The table below lists the density, volume per atom and maximum atomic spin moment of 11 crystals that contain indium, which I calculated with PBE in Quantum ESPRESSO. Unlike the other values, the mean atomic mass follows from the chemical formula and not from the calculations.

\begin{tabular}{lrrrrr}
\hline
crystal & structure & density (g/cm³) & mean atomic mass (u) & volume per atom (Å³) & max. spin moment of an atom (μB) \\
\hline
Al3In2CuO8 & Cm & 5.23 & 35.9 & 11.388 & 0.08 \\
AlInCuO4 & R3m & 5.56 & 38.5 & 11.498 & 0.62 \\
TiInO3 & R3c & 5.92 & 42.1 & 11.810 & 0.42 \\
MnIn2O4 & spinel & 6.13 & 49.8 & 13.495 & 4.00 \\
InCoAgPd3 & P3m1 & 10.36 & 100.1 & 16.054 & 2.12 \\
Cr4InCuS8 & F-43m & 4.12 & 45.9 & 18.526 & 2.71 \\
KIn2MoF6 & Fm-3m & 4.11 & 47.9 & 19.348 & 1.67 \\
MnIn4Cu & I422 & 7.76 & 96.3 & 20.595 & 2.84 \\
RbIn2MoF6 & Fm-3m & 4.19 & 52.5 & 20.802 & 1.66 \\
MnIn4Au & I422 & 8.89 & 118.5 & 22.143 & 3.45 \\
CsIn2MoF6 & Fm-3m & 4.20 & 57.2 & 22.641 & 1.63 \\
\hline
\end{tabular}

The maximum atomic spin moment ranges from 0.08 μB for Al3In2CuO8 up to 4.00 μB for MnIn2O4. If I compare two crystals from the table, the one with the larger maximum atomic spin moment more often than not has the higher mean atomic mass. Not every pair fits. For MnIn2O4 and InCoAgPd3 the maximum atomic spin moment is 4.00 μB and 2.12 μB, the mean atomic mass 49.8 u and 100.1 u, so MnIn2O4 has the lower mean atomic mass in spite of its larger maximum atomic spin moment. If I average the maximum atomic spin moment over the 3 crystals that contain manganese, I get 3.43 μB. For the rest the mean is 1.36 μB. Whether all of these crystals can actually be made is not something these calculations reveal, and some are known only on paper.